Calculations with MEAM in LAMMPS were carried out for 9 point defects in crystals that contain palladium, and the resulting outward shift of the neighbours and maximum shift of a host atom are collected in the table.

```
crystal,crystal structure,defect,mean outward shift of neighbours (Å),max. shift of a host atom (Å)
CuPd3,I4/mmm,"Cu vacancy, cell of 31 atoms",0.00,0.0
Fe3Pd,Cu3Au type,"Pd vacancy, cell of 31 atoms",-0.01,0.0
Pd,fcc,"Pd vacancy, cell of 26 atoms",-0.02,0.0
CoPd3,Cu3Au type,"Co-on-Pd antisite, cell of 32 atoms",-0.02,0.0
Ni3Pd2,I4/mmm,"Pd-on-Ni antisite (next to 4 Ni and 8 Pd), cell of 25 atoms",0.03,0.0
CuPd,CsCl type,"Cu vacancy, cell of 31 atoms",-0.05,0.1
Pd4Mo,R-3m,"Pd vacancy (next to 12 Pd), cell of 34 atoms",-0.02,0.1
Cu3Pd,P4/mmm,"Pd-on-Cu antisite (site 2 of 2), −2% biaxial strain in the (001) plane, cell of 32 atoms",0.02,0.1
Y3Pd4,R-3,"Y-on-Pd antisite (site 2 of 3), cell of 28 atoms",0.28,0.4
```

No consistent tendency linking maximum shift of a host atom to outward shift of the neighbours can be made out from these data. The smallest outward shift of the neighbours is obtained for the Cu vacancy in CuPd (−0.05 Å) and the largest outward shift of the neighbours for the Y-on-Pd antisite in Y3Pd4 (0.28 Å).